Calculations with r2SCAN, performed in VASP, provide the mean nearest-neighbour distance, surface energy and work function of the 16 films with (001) faces gathered in the following table.

```
crystal	crystal structure	film	mean nearest-neighbour distance (Å)	surface energy (J/m²)	work function (eV)
Zr2N(001)	rutile	6.6 Å	2.1422	2.317	3.03
TaNiB2(001)	Pnma	8.1 Å	1.9788	3.126	4.87
In2Ni3Sb2(001)	C2/m	14.9 Å	2.5315	0.662	3.90
CoSi(001)	P2_13	6.6 Å	2.2839	2.094	4.51
FeSi(001)	P2_13	8.8 Å	2.2961	2.044	4.40
In(001)	I-43d	9.0 Å	3.0135	0.449	3.90
Sr(001)	bcc	11.7 Å	4.1833	0.377	2.53
CuAg(001)	P4/nmm	14.3 Å	2.5911	1.018	4.33
NbIrSi(001)	Pnma	7.3 Å	2.4747	2.927	4.47
Hf2NbC3(001)	I4/mmm	6.8 Å	2.2302	1.850	3.45
CaBi2(001)	Cmcm	9.0 Å	3.1245	0.477	3.72
Al3Fe2(001)	I4/mmm	14.2 Å	2.4118	1.251	3.28
YS(001)	rock salt	21.8 Å	2.7198	0.672	2.28
SbO2(001)	C2/c	9.1 Å	1.9995	1.771	6.60
Yb(001)	fcc	10.7 Å	3.7993	0.517	2.62
TiIrSi2(001)	P2_1/m	6.0 Å	2.3918	1.975	4.99
```

A larger mean nearest-neighbour distance generally goes along with a lower surface energy in this set. An example of an exception is provided by NbIrSi(001) and SbO2(001). The mean nearest-neighbour distance is larger for NbIrSi(001) (2.4747 Å) than for SbO2(001) (1.9995 Å), but the surface energy is higher for NbIrSi(001), at 2.927 J/m² against 1.771 J/m². With mean nearest-neighbour distances of 1.9788 Å and 1.9995 Å, TaNiB2(001) and SbO2(001) are almost alike in this respect, but their surface energies, 3.126 J/m² and 1.771 J/m², are clearly apart. The highest surface energy in the table belongs to TaNiB2(001) (3.126 J/m²), and the lowest to Sr(001) (0.377 J/m²).